Crystals that contain sulfur: volume per atom and density

The table lists the volume per atom and density of 10 crystals that contain sulfur, calculated with PET-MAD-S 1.6 in UPET. The mean atomic mass comes from the formula alone, not from the calculations.

```
crystal,structure,volume per atom (Å³),density (g/cm³),mean atomic mass (u)
Hg4TeSe2S,P3m1,30.24,7.69,140.00
PbSeS,P4/mbm,25.64,6.87,106.08
Ge2Sn2Te3S,Cm,28.61,5.79,99.69
PbSnS2,Pmm2,26.40,6.13,97.51
ZnCd3Te2S2,Pm,28.39,5.28,90.24
GeSn2S3,P-3m1,23.07,4.87,67.70
MgZnCd2Se2S2,Fmm2,24.76,4.50,67.07
Zn4SeS3,Pmm2,20.34,4.46,54.58
Sr3CaS4,Pm-3m,26.62,3.36,53.90
Zn2GaCuS4,I-42m,19.11,4.26,49.03
```

Highest value of volume per atom: Hg4TeSe2S, 30.24 Å³. Lowest value: Zn2GaCuS4, 19.11 Å³. The volume per atom and the mean atomic mass tend to rise together.

Compare ZnCd3Te2S2 with PbSeS: the volume per atom is 28.39 Å³ and 25.64 Å³, so ZnCd3Te2S2 has the larger volume per atom. The mean atomic mass of ZnCd3Te2S2 (90.24 u) is nevertheless lower than that of PbSeS (106.08 u). Sr3CaS4 and GeSn2S3 deviate too: the larger volume per atom belongs to Sr3CaS4 (26.62 Å³, against 23.07 Å³ for GeSn2S3), but so does the lower mean atomic mass (53.90 u, against 67.70 u).